The table below lists the change in volume per atom and distance to the site's neighbours of 16 point defects in crystals that contain magnesium, all calculated with PET-OMat-S in UPET.

| crystal | crystal structure | defect | change in volume (%) | mean distance to neighbours (Å) |
|---|---|---|---|---|
| Mg2P2O7 | C2/m | 16.7% Ge | 3.3 | 1.75 |
| Mg2SnO4 | spinel | V-doped, cell of 28 atoms | -1.5 | 1.87 |
| MgSiN2 | Pna2_1 | 12.5% Al | 1.7 | 1.87 |
| MgGeN2 | Pna2_1 | 6.25% C | 1.1 | 2.02 |
| KMgF3 | cubic perovskite | Cu-doped, cell of 40 atoms | 0.8 | 2.07 |
| MgZnO2 | P-4m2 | 25% In, +2% biaxial strain in the (001) plane | 4.9 | 2.14 |
| Mg2PN3 | Cmc2_1 | As-doped, cell of 36 atoms | 6.3 | 2.18 |
| Mg2GaCuSe4 | I-42m | S-doped, cell of 40 atoms | -0.8 | 2.41 |
| MgZnTe2 | P3m1 | P-doped, cell of 36 atoms | -1.6 | 2.42 |
| MgZn2O3 | R3 | 16.7% Cl | 13.4 | 2.49 |
| MgSe | zinc blende | 12.5% Al | 0.0 | 2.54 |
| MgSc2Se4 | I4_1/amd | S-doped, cell of 28 atoms | -0.9 | 2.59 |
| MgS | NiAs type | Mn-doped, cell of 36 atoms | -0.1 | 2.61 |
| Mg2SeS | P3m1 | Sb-doped, cell of 36 atoms | 1.8 | 2.71 |
| MgZn2Cd3Te6 | P3m1 | Bi-doped, cell of 36 atoms | 0.5 | 2.82 |
| Mg2CdSnSe4 | P4/mmm | 6.25% Cl | 0.7 | 2.94 |

The change in volume per atom is largest for MgZn2O3 with 16.7% Cl (13.4 %) and smallest for P-doped MgZnTe2 (-1.6 %). No consistent trend links the change in volume per atom to the distance to the site's neighbours in these data.